The density of states near the Fermi level and elastic constant C13 of 7 crystals that contain tantalum were calculated with optB88-vdW in CP2K, and the results are collected in the following table.

```
crystal	structure	DOS within 0.2 eV of the Fermi level (states/eV per atom)	C13 (GPa)
TaVMo	P3m1	1.056	172
TaP	WC type	0.154	148
TaN	NiAs type	0.264	143
TaAs	WC type	0.155	134
TaReS4	P-6m2	0.715	6
TiTaC2	P4/mmm	0.303	125
TaVC2	P4/mmm	0.516	117
```

The highest elastic constant C13 in the table belongs to TaVMo (172 GPa), the lowest elastic constant C13 to TaReS4 (6 GPa). Within this set, the elastic constant C13 gives no useful indication of the density of states near the Fermi level.